Crystals of two elements: calculated minimum direct gaps

For 12 crystals of two elements, the minimum direct gaps were calculated with PBE+D3 using VASP 6.6.1, and the results are given below. Before these calculations, all structures had been relaxed with PBEsol. The mean atomic mass requires no calculation beyond the formula itself.

```json
[
  {"crystal": "BaTe3", "structure": "P-42_1m", "minimum direct gap (eV)": 0.76, "mean atomic mass (u)": 130.0},
  {"crystal": "SiC", "structure": "P6_3mc", "minimum direct gap (eV)": 3.34, "mean atomic mass (u)": 20.0},
  {"crystal": "Al2O3", "structure": "C2/m", "minimum direct gap (eV)": 4.83, "mean atomic mass (u)": 20.4},
  {"crystal": "TeO2", "structure": "P4_32_12", "minimum direct gap (eV)": 3.07, "mean atomic mass (u)": 53.2},
  {"crystal": "SiC", "structure": "zinc blende", "minimum direct gap (eV)": 4.54, "mean atomic mass (u)": 20.0},
  {"crystal": "Si3N4", "structure": "P6_3/m", "minimum direct gap (eV)": 4.52, "mean atomic mass (u)": 20.0},
  {"crystal": "GeO2", "structure": "rutile", "minimum direct gap (eV)": 1.60, "mean atomic mass (u)": 34.9},
  {"crystal": "Al2O3", "structure": "R3m", "minimum direct gap (eV)": 4.16, "mean atomic mass (u)": 20.4},
  {"crystal": "SrTe", "structure": "rock salt", "minimum direct gap (eV)": 2.39, "mean atomic mass (u)": 107.6},
  {"crystal": "Si3N4", "structure": "P31c", "minimum direct gap (eV)": 4.75, "mean atomic mass (u)": 20.0},
  {"crystal": "Ga2O3", "structure": "R-3c", "minimum direct gap (eV)": 3.04, "mean atomic mass (u)": 37.5},
  {"crystal": "AlP", "structure": "zinc blende", "minimum direct gap (eV)": 3.26, "mean atomic mass (u)": 29.0}
]
```

Crystals with a higher mean atomic mass mostly have a smaller minimum direct gap, though not without exception. Al2O3 (C2/m) has a higher mean atomic mass than SiC (P6_3mc) (20.4 u against 20.0 u), yet its minimum direct gap is larger: 4.83 eV against 3.34 eV. Another counterexample is found in TeO2 and GeO2. With 53.2 u, TeO2 has a higher mean atomic mass than GeO2 with 34.9 u, while its minimum direct gap (3.07 eV) is larger than that of GeO2 (1.60 eV). The 3 crystals that contain tellurium have a mean minimum direct gap of 2.07 eV, the others a mean of 3.78 eV. Of all entries, Al2O3 (C2/m) has the largest minimum direct gap, 4.83 eV, and BaTe3 the smallest, 0.76 eV.